# Crystals that contain cadmium and their minimum optical phonon frequency, volume per atom and Young's modulus

The table below lists minimum optical phonon frequency, volume per atom and Young's modulus for 7 crystals that contain cadmium. All values were calculated with PET-OMAD-S in UPET.

| crystal | structure | min. optical phonon at Γ (cm⁻¹) | volume per atom (Å³) | Young's modulus (GPa) |
|---|---|---|---|---|
| Cd5Te4Se | R3m | 21 | 32.979 | 37.23 |
| Cd3AsP | Pmm2 | 25 | 24.138 | 54.13 |
| Mg3CdTe2Se2 | Pm | 29 | 30.010 | 31.45 |
| Cd4Te3Se | P-43m | 32 | 32.671 | 35.84 |
| ZnCd6S7 | Cm | 41 | 23.861 | 50.64 |
| CdCu2GeTe4 | I-4 | 45 | 28.190 | 49.01 |
| MgCdS2 | R3m | 58 | 23.627 | 46.21 |

Volume per atom and minimum optical phonon frequency mostly move in opposite directions. Where the volume per atom is larger, the minimum optical phonon frequency is usually lower. Compare Cd4Te3Se with Cd3AsP. Cd4Te3Se has the larger volume per atom of the two, 32.671 Å³ against 24.138 Å³. Its minimum optical phonon frequency is still higher, 32 cm⁻¹ against 25 cm⁻¹. Split the table by whether the crystals contain tellurium. The 4 that do average 30.962 Å³ in volume per atom, the others 23.875 Å³.